**Computed shear modulus and elastic constant C13, crystals of four elements**

Calculations with PET-OMAD-S in UPET 0.3.1 gave the shear modulus and elastic constant C13 of the 9 crystals of four elements in this table.

\begin{tabular}{lrr}
\hline
crystal & shear modulus (GPa) & C13 (GPa) \\
\hline
TiNb2CN2 (P3m1) & 140 & 216.5 \\
Ta6AlSnC4 (P-6m2) & 92 & 170.4 \\
Si5Ge2SnC4 (P3m1) & 64 & 86.0 \\
Pd2Pt2SiGe3 (I4mm) & 42 & 119.7 \\
NaYZnN2 (I4mm) & 42 & 44.0 \\
GaInAsN (P3m1) & 36 & 43.1 \\
ScInAsN (P3m1) & 16 & 60.1 \\
MgCdSeS (P3m1) & 14 & 39.0 \\
MgHg2SeS2 (P3m1) & 14 & 38.9 \\
\hline
\end{tabular}

At 216.5 GPa, the elastic constant C13 of TiNb2CN2 is the highest. At 38.9 GPa, that of MgHg2SeS2 is the lowest. As a tendency, the elastic constant C13 is higher where the shear modulus is higher. Si5Ge2SnC4 and Pd2Pt2SiGe3 go against it. Although the shear modulus of Si5Ge2SnC4 (64 GPa) is higher than that of Pd2Pt2SiGe3 (42 GPa), its elastic constant C13 (86.0 GPa) is lower than the 119.7 GPa of Pd2Pt2SiGe3.